**Films with (010) faces: band gap and ionisation energy**

The following table holds calculated band gap and ionisation energy for 17 films with (010) faces. We run all calculations with PBE in SIESTA 5.4.2. A relaxation with PBEsol provides the crystal structures for these calculations.

```
crystal	crystal structure	film	band gap (eV)	ionisation energy (eV)
LuTaO4(010)	P2/c	10.8 Å	4.1	7.50
YTaO4(010)	P2/c	5.4 Å	4.7	7.46
LaNbO4(010)	C2/c	11.4 Å	3.6	6.56
YTlBr4(010)	Cmmm	20.9 Å	2.8	6.34
Zn2CdHgS4(010)	Cm	3.9 Å	2.8	6.01
LiAsSe2(010)	Cc	8.1 Å	0.8	5.23
Zn5TeSe3S(010)	Imm2	6.0 Å	1.8	5.11
AlBP2(010)	Cm	6.6 Å	0.9	5.10
SnS(010)	Pnma	4.0 Å	1.2	5.06
TaCrO4(010)	Cmmm	6.6 Å	0.6	4.95
GaInAs2(010)	Cm	8.3 Å	1.1	4.87
Pb3TeSe2(010)	P2_1/m	4.4 Å	1.5	4.67
HgPb3Te3Se(010)	Amm2	12.1 Å	1.1	4.62
PdPtSe4(010)	P2_1/c	11.8 Å	0.1	4.55
Ba2LaNbO6(010)	C2/m	6.1 Å	2.8	4.33
Pb6SeS5(010)	C2/m	12.6 Å	1.0	4.31
CaMgSi(010)	Pnma	8.8 Å	0.3	2.86
```

For ionisation energy, the values run between 2.86 eV for CaMgSi(010) and 7.50 eV for LuTaO4(010). The table shows a tendency for ionisation energy and band gap to rise together. One departure is seen for LiAsSe2(010), whose ionisation energy of 5.23 eV is higher than the 4.33 eV of Ba2LaNbO6(010), while its band gap of 0.8 eV is smaller than the 2.8 eV of Ba2LaNbO6(010). The 3 crystals that contain tantalum have a mean ionisation energy of 6.64 eV, the others one of 4.97 eV.